**Density of states near the Fermi level and work function for a set of films that contain niobium**

For 6 films that contain niobium, the density of states near the Fermi level and work function were calculated with PBEsol using GPAW. The results are given below.

<table>
<tr><th>crystal</th><th>crystal structure</th><th>film</th><th>DOS within 0.2 eV of the Fermi level (states/eV per atom)</th><th>work function (eV)</th></tr>
<tr><td>NbNi3(100)</td><td>Pmmn</td><td>8.4 Å</td><td>0.710</td><td>4.9</td></tr>
<tr><td>Nb2WMo2(110)</td><td>C2/m</td><td>8.5 Å</td><td>0.825</td><td>4.2</td></tr>
<tr><td>NbMoN2(11-20)</td><td>P-6m2</td><td>4.3 Å</td><td>0.606</td><td>3.9</td></tr>
<tr><td>TaNb2CN2(001)</td><td>Immm</td><td>9.4 Å</td><td>0.553</td><td>3.5</td></tr>
<tr><td>Nb2Ge3O10(001)</td><td>–</td><td>7 Å, Nb at the surface</td><td>0.344</td><td>2.9</td></tr>
<tr><td>HfTiNbN3(010)</td><td>Imm2</td><td>4.4 Å</td><td>0.510</td><td>2.8</td></tr>
</table>

The density of states near the Fermi level and the work function generally rise together across the table. The tendency does not hold for Nb2WMo2(110) and NbNi3(100). The density of states near the Fermi level of Nb2WMo2(110) is higher, 0.825 states/eV per atom against 0.710 states/eV per atom, but its work function, 4.2 eV, is smaller than that of NbNi3(100), 4.9 eV. The largest work function in the table belongs to NbNi3(100), at 4.9 eV. The smallest work function belongs to HfTiNbN3(010), at 2.8 eV.